### Crystals of space group I-4 compared by elastic constant C12, effective hole mass, elastic constant C33 and elastic constant C44

This table collects 9 crystals of space group I-4 together with their elastic constant C12, effective hole mass, elastic constant C33 and elastic constant C44. The values come from calculations with PBE, run in GPAW 26.7.0.

| crystal | C12 (GPa) | hole mass (mₑ) | C33 (GPa) | C44 (GPa) |
|---|---|---|---|---|
| CaGa2Se4 | 17.90 | 1.09 | 16.47 | 16 |
| Ga2CdTe4 | 15.53 | 0.22 | 40.70 | 22 |
| GaInCdSe4 | 22.08 | 0.29 | 42.96 | 22 |
| SiGeS4 | -1.49 | 1.30 | 41.13 | 25 |
| Ga2CdSe4 | 20.53 | 0.32 | 48.35 | 27 |
| Ga2CdS4 | 24.83 | 0.52 | 54.34 | 31 |
| AlIn4P5 | 40.06 | 0.17 | 94.03 | 45 |
| Al5AsP4 | 49.00 | 0.33 | 121.00 | 58 |
| Mg2SiSnN4 | 97.17 | 1.09 | 183.40 | 122 |

Of all the crystals in the table, SiGeS4 has the largest effective hole mass, 1.30 mₑ, and AlIn4P5 has the smallest, 0.17 mₑ. If you compare the effective hole mass with the elastic constant C12, no clear pattern shows up in this table. For Ga2CdS4 0.52 mₑ, Ga2CdSe4 0.32 mₑ, Ga2CdTe4 0.22 mₑ, where one element moves down its group and the rest stays the same, the effective hole mass drops from each crystal to the next.